Using GPAW with PBEsol, band gaps were calculated for 7 crystals that contain nitrogen. The table gives the results. Relaxation of the structures was done separately, with HSE06, before the runs listed here. Mean atomic mass follows from the chemical formula alone and is given for comparison.

```
crystal  structure  band gap (eV)  mean atomic mass (u)
BeCN2        I-42d            3.9                  12.3
BeGeN2       I-42d            3.2                  27.4
Ga3PN2      Cmc2_1            1.8                  44.7
Ga3AsN2     Cmc2_1            1.3                  52.0
HfGeN2O         Cc            3.4                  59.0
Ga3SbN2     Cmc2_1            0.7                  59.8
BePbN2       I-42d            0.4                  61.1
```

Between BePbN2 (0.4 eV) and BeCN2 (3.9 eV) lies the whole spread of band gap in this table. A higher mean atomic mass tends to come with a smaller band gap in this set. Compare HfGeN2O with Ga3PN2. The mean atomic mass of HfGeN2O is 59.0 u, that of Ga3PN2 44.7 u, and yet the band gap of HfGeN2O (3.4 eV) is larger than that of Ga3PN2 (1.8 eV). The 3 crystals that contain gallium have a mean band gap of 1.3 eV. The others average 2.7 eV. With mean atomic masses of 59.0 u and 59.8 u, HfGeN2O and Ga3SbN2 are close, but their band gaps of 3.4 eV and 0.7 eV are not. Series with one element replaced by the next heavier one in its group: Ga3PN2 1.8 eV, Ga3AsN2 1.3 eV, Ga3SbN2 0.7 eV. The band gap decreases at each step.